The band gap, mean nearest-neighbour distance and surface energy shown in the table for 11 films that contain indium are not measured but computed, using r2SCAN as implemented in VASP 6.6.1.

| crystal | crystal structure | film | band gap (eV) | mean nearest-neighbour distance (Å) | surface energy (J/m²) |
|---|---|---|---|---|---|
| Lu2InPd2(100) | P4/mbm | 7.6 Å | 0.000 | 2.819 | 1.4 |
| In3Ru(001) | P4_2/mnm | 7.2 Å | 0.000 | 2.675 | 1.4 |
| InNiAg(11-20) | P3m1 | 6.6 Å | 0.000 | 2.659 | 1.0 |
| Al4InSb4P(100) | I-4 | 4.8 Å | 0.000 | 2.635 | 1.0 |
| In2AsP(11-20) | R-3m | 7.8 Å | 0.000 | 2.632 | 0.6 |
| AlIn2SbAs2(100) | Imm2 | 4.3 Å | 1.624 | 2.539 | 0.5 |
| AlInSbP(11-20) | R3m | 8.5 Å | 1.394 | 2.467 | 0.6 |
| YSc2In3N6(100) | C2/m | 7.0 Å | 1.550 | 2.267 | 1.2 |
| GaInO3(11-20) | R3c | 10.5 Å | 1.942 | 1.940 | 1.4 |
| NbInO4(001) | P2/c | 5.1 Å | 3.102 | 1.907 | 1.3 |
| AlInO3(10-10) | P6_3/mmc | 5.7 Å | 2.086 | 1.889 | 1.0 |

Averaged over the 3 crystals that contain oxygen, the band gap comes to 2.377 eV. The remaining crystals give a mean of 0.571 eV. Crystals with a larger mean nearest-neighbour distance tend to have a smaller band gap, although this is a tendency rather than a strict rule. Compare AlIn2SbAs2(100) with AlInSbP(11-20): AlIn2SbAs2(100) has the larger mean nearest-neighbour distance, 2.539 Å against 2.467 Å, while its band gap of 1.624 eV is larger than the 1.394 eV of AlInSbP(11-20).